For 6 crystals that contain mercury, the effective electron mass and effective hole mass were calculated with LDA using GPAW, and the results are collected below. The structures used here come from an earlier relaxation with r2SCAN+D3(BJ). Keep in mind that the mean atomic mass comes straight from the formula, not from the calculations.

```
crystal,structure,electron mass (mₑ),mean atomic mass (u),hole mass (mₑ)
HgI,I4/mmm,0.191,164,0.5
HgI2,P4_2/nmc,0.192,151,0.5
HgSe,Pnma,0.258,140,0.6
Hg4Se3S,Pm,0.300,134,0.7
Hg4SeS3,Pm,0.422,122,0.7
HgS,Pnma,0.325,116,0.7
```

Crystals with a larger effective electron mass mostly have a lower mean atomic mass. It does not hold for Hg4SeS3 and HgS. Here the crystal with the larger effective electron mass, Hg4SeS3 (0.422 mₑ against 0.325 mₑ), is also the one whose mean atomic mass is higher (122 u against 116 u). The largest effective electron mass belongs to Hg4SeS3, and the smallest to HgI.